Each row is one of 9 point defects in crystals that contain silicon. The columns give the maximum atomic spin moment, distance to the site's neighbours, gap between filled and empty levels and change in volume per atom. These are calculated values (r2SCAN, the unnamed code).

```
crystal   crystal structure                      defect  max. spin moment of an atom (μB)  mean distance to neighbours (Å)  gap between filled and empty levels (eV)  change in volume (%)
SiC                  P6_3mc                     3.12% O                              0.00                             2.14                                      0.43                 0.363
In2Si2O7              Fd-3m  Cd-doped, cell of 44 atoms                              0.10                             2.12                                      0.00                 0.558
ZrSiO4             I4_1/amd   H-doped, cell of 36 atoms                              0.22                             1.48                                      0.60                 0.914
SiSn6O8               F-43m  Bi-doped, cell of 30 atoms                              0.13                             2.17                                      0.00                -0.805
Si3N4                P6_3/m  Ag-doped, cell of 42 atoms                              0.63                             2.03                                      0.25                 2.839
CoSi                  P2_13                      25% Be                              0.65                             2.49                                      0.00                -2.391
SiO2                   C2/c  Bi-doped, cell of 24 atoms                              0.24                             2.10                                      0.68                 4.661
RuSi                  P2_13  Co-doped, cell of 32 atoms                              1.20                             2.65                                      0.00                -0.924
Ca2SiO4              I4/mmm  Sb-doped, cell of 35 atoms                              0.22                             2.04                                      0.34                 7.141
```

Compare the gap between filled and empty levels and change in volume per atom columns. Mostly, where the gap between filled and empty levels is larger, the change in volume per atom is larger too. The trend is not strict. For SiC with 3.12% O the gap between filled and empty levels is 0.43 eV, for Ag-doped Si3N4 it is 0.25 eV. So SiC with 3.12% O has the larger gap between filled and empty levels. But the change in volume per atom of SiC with 3.12% O (0.363 %) is smaller than that of Ag-doped Si3N4 (2.839 %).